## Calculated effective electron mass, mean nearest-neighbour distance and minimum direct gap of crystals of space group P3m1

We calculated the effective electron mass, mean nearest-neighbour distance and minimum direct gap for 10 crystals of space group P3m1 with r2SCAN in GPAW. The results are given in the table. Only the mean atomic mass was independent of the calculations, being fixed by the formula of each crystal.

| crystal | electron mass (mₑ) | mean atomic mass (u) | mean nearest-neighbour distance (Å) | minimum direct gap (eV) |
|---|---|---|---|---|
| Zn3HgSe4 | 0.090 | 89.08 | 2.47 | 0.724 |
| Ga2BP3 | 0.247 | 40.53 | 2.17 | 1.095 |
| Ga5InAs3P3 | 0.077 | 65.09 | 2.41 | 1.158 |
| AlCuNF | 0.499 | 30.88 | 1.84 | 1.626 |
| Zn5CdS6 | 0.201 | 52.64 | 2.34 | 2.140 |
| Ca2AsI | 0.761 | 70.49 | 2.98 | 2.503 |
| ZnS | 0.199 | 48.72 | 2.33 | 2.723 |
| YAlN2 | 0.264 | 35.98 | 1.98 | 2.939 |
| GaBN2 | 0.351 | 27.14 | 1.66 | 3.643 |
| LuScO3 | 1.006 | 53.58 | 2.15 | 4.409 |

At one end of the range stood Ca2AsI, with a mean nearest-neighbour distance of 2.98 Å, the largest mean nearest-neighbour distance in the table. At the other end stood GaBN2, with 1.66 Å. Crystals with a larger mean nearest-neighbour distance mostly had a higher mean atomic mass as well, though the tendency was not strict. Comparing ZnS with LuScO3 gave a counterexample. The mean nearest-neighbour distance of ZnS, 2.33 Å, was larger than that of LuScO3, 2.15 Å, whereas its mean atomic mass, 48.72 u, was lower than the 53.58 u found for LuScO3.